Comparing elastic constant C33, Young's modulus and volume per atom among crystals that contain phosphorus

Using UPET with PET-MAD-S 1.6+D3(BJ), the elastic constant C33, Young's modulus and volume per atom were calculated for 17 crystals that contain phosphorus, and the results are gathered in the table.

```
crystal	C33 (GPa)	Young's modulus (GPa)	volume per atom (Å³)
In7Sb4P3 (R3m)	97.5	60	30.317
CdHgPCl (R3m)	39.0	27	27.333
LuAgPF (R3m)	136.5	105	16.215
AlGa2P3 (I-4m2)	126.3	123	20.037
SiBPN4 (R3)	360.9	241	11.650
In3As2P (P3m1)	109.4	67	27.090
LiIn3P2Te2 (P-4m2)	56.3	50	28.448
Al2AsPSe4S4 (P-4)	16.9	23	26.287
Ga5AsP4 (R3m)	162.0	120	20.393
AlBPN (P3m1)	383.6	290	11.349
Al7Sb4P3 (R3m)	128.6	85	25.060
AlGaSbP (R3m)	138.3	91	24.109
AlPSe2S2 (P-4)	16.4	26	25.820
B2PN (P-4m2)	505.1	480	8.526
AlInAsP (P3m1)	144.1	86	23.936
In5Sb3P2 (R3m)	97.9	60	30.557
AgBiPCl (R3m)	52.9	22	23.122
```

At one end of the range sits B2PN, with an elastic constant C33 of 505.1 GPa. At the other end is AlPSe2S2, with 16.4 GPa. There is a general trend for the elastic constant C33 to be higher where the Young's modulus is higher. AlGa2P3 does not fit this tendency: its Young's modulus is higher than that of AlInAsP (123 GPa against 86 GPa), yet its elastic constant C33 is lower (126.3 GPa against 144.1 GPa). On average, the elastic constant C33 comes to 416.5 GPa for the 3 crystals that contain boron and to 94.4 GPa for the others.